Crystals of the Cu3Au type that contain iron, calculated lattice parameter a and maximum atomic spin moment

The 12 crystals of the Cu3Au type that contain iron in the table come with their lattice parameter a and maximum atomic spin moment. These are PBEsol results from the unnamed code.

<table>
<tr><th>crystal</th><th>a (Å)</th><th>max. spin moment of an atom (μB)</th></tr>
<tr><td>FePd3</td><td>3.8273</td><td>3.3</td></tr>
<tr><td>FeNi3</td><td>3.4882</td><td>2.8</td></tr>
<tr><td>Fe3Pd</td><td>3.6705</td><td>2.7</td></tr>
<tr><td>FeCu3</td><td>3.5795</td><td>2.6</td></tr>
<tr><td>Fe3Ag</td><td>3.6942</td><td>2.5</td></tr>
<tr><td>Fe3Au</td><td>3.7026</td><td>2.5</td></tr>
<tr><td>GaFe3</td><td>3.5984</td><td>2.3</td></tr>
<tr><td>AlFe3</td><td>3.5989</td><td>2.3</td></tr>
<tr><td>ZnFe3</td><td>3.5758</td><td>2.3</td></tr>
<tr><td>LiFe3</td><td>3.4861</td><td>1.9</td></tr>
<tr><td>Fe3Ni</td><td>3.4772</td><td>1.8</td></tr>
<tr><td>Mn3Fe</td><td>3.4517</td><td>1.1</td></tr>
</table>

The maximum atomic spin moment tends to follow the lattice parameter a. Higher values of one mostly come with higher values of the other. AlFe3 breaks the pattern when set beside FeNi3. Its lattice parameter a is larger (3.5989 Å against 3.4882 Å). Its maximum atomic spin moment, however, is smaller (2.3 μB against 2.8 μB). The lattice parameter a of FeNi3 (3.4882 Å) is close to that of LiFe3 (3.4861 Å). The maximum atomic spin moment, however, is 2.8 μB for FeNi3 and 1.9 μB for LiFe3. Of all entries, FePd3 has the largest lattice parameter a, 3.8273 Å. Mn3Fe has the smallest one, 3.4517 Å.